## Summary of Drude plasma energy, maximum zone-centre phonon frequency without LO shift, minimum optical phonon frequency and volume per atom for crystals of three elements

For 12 crystals of three elements we calculated the Drude plasma energy, maximum zone-centre phonon frequency without LO shift, minimum optical phonon frequency and volume per atom with PBEsol in VASP. The values are set out in the following table.

```
crystal            Drude plasma energy (eV)  max. phonon at Γ, no LO shift (cm⁻¹)  min. optical phonon at Γ (cm⁻¹)  volume per atom (Å³)
ZrTa2C3 (Immm)                         6.69                                 641.9                           128.25                 11.47
TaVN (P4/nmm)                          5.04                                 565.7                           108.87                 11.38
Al2CuPt (P3m1)                         6.88                                 365.0                            72.86                 14.47
Ti2AlW (P4/mmm)                        4.20                                 315.8                           188.99                 15.76
Sc3AlCu2 (P4/mmm)                      3.78                                 290.6                           100.79                 17.39
TiTaCu2 (Pmmm)                         6.14                                 269.9                           106.18                 14.11
NiIr2Ru (P3m1)                         6.66                                 267.3                            96.23                 13.14
Co2NiRu (P4/mmm)                       6.07                                 262.8                           171.08                 11.08
Ta2NbMo3 (P4/mmm)                      7.92                                 256.4                            73.56                 16.32
CuAgSb2 (P-3m1)                        7.15                                 192.9                            74.51                 20.94
SrGa2Ag3 (P6/mmm)                      5.28                                 191.0                            60.28                 20.24
Ga2InCu (P4/mmm)                      10.67                                 164.6                           -64.92                 17.42
```

Crystals whose volume per atom is larger mostly show a lower minimum optical phonon frequency. Compare Ti2AlW with TaVN: volume per atom 15.76 Å³ against 11.38 Å³, minimum optical phonon frequency 188.99 cm⁻¹ against 108.87 cm⁻¹. Here the larger volume per atom comes with a higher minimum optical phonon frequency, contrary to the tendency. The minimum optical phonon frequency ranges from -64.92 cm⁻¹ for Ga2InCu to 188.99 cm⁻¹ for Ti2AlW. The phonon table reports imaginary frequencies as negative numbers. A structure showing such a value is not stable in the form considered.